# Computed Young's modulus, effective electron mass and elastic constant C11 of crystals of two elements

For each of 11 crystals of two elements, the table gives the Young's modulus, effective electron mass and elastic constant C11 as calculated with WC in GPAW 26.7.0.

| crystal | Young's modulus (GPa) | electron mass (mₑ) | C11 (GPa) |
|---|---|---|---|
| TiC (zinc blende) | 97.12 | 0.511 | 196.07 |
| BP (wurtzite) | 372.21 | 0.342 | 413.16 |
| AlP (wurtzite) | 113.28 | 0.318 | 152.36 |
| BP (zinc blende) | 371.40 | 0.308 | 347.27 |
| Be2C (antifluorite) | 500.55 | 0.297 | 570.36 |
| SiGe (zinc blende) | 137.41 | 0.265 | 137.75 |
| Mg2C (antifluorite) | 192.16 | 0.258 | 284.28 |
| GaP (wurtzite) | 125.03 | 0.174 | 159.61 |
| Na3P (ReO3 type) | 16.89 | 0.166 | 39.99 |
| SiSn (zinc blende) | 95.21 | 0.130 | 98.65 |
| InP (zinc blende) | 83.91 | 0.044 | 95.56 |

In this set, TiC has the largest effective electron mass and InP the smallest effective electron mass, with values of 0.511 mₑ and 0.044 mₑ. The effective electron mass and the elastic constant C11 tend to move together in this set: crystals with a larger effective electron mass usually have a higher elastic constant C11. Against this trend, TiC has an elastic constant C11 of 196.07 GPa, which is lower than the 570.36 GPa of Be2C, although its effective electron mass of 0.511 mₑ is larger than the 0.297 mₑ of Be2C. The mean effective electron mass is 0.355 mₑ for the 3 crystals that contain carbon and 0.218 mₑ for all other crystals in the table.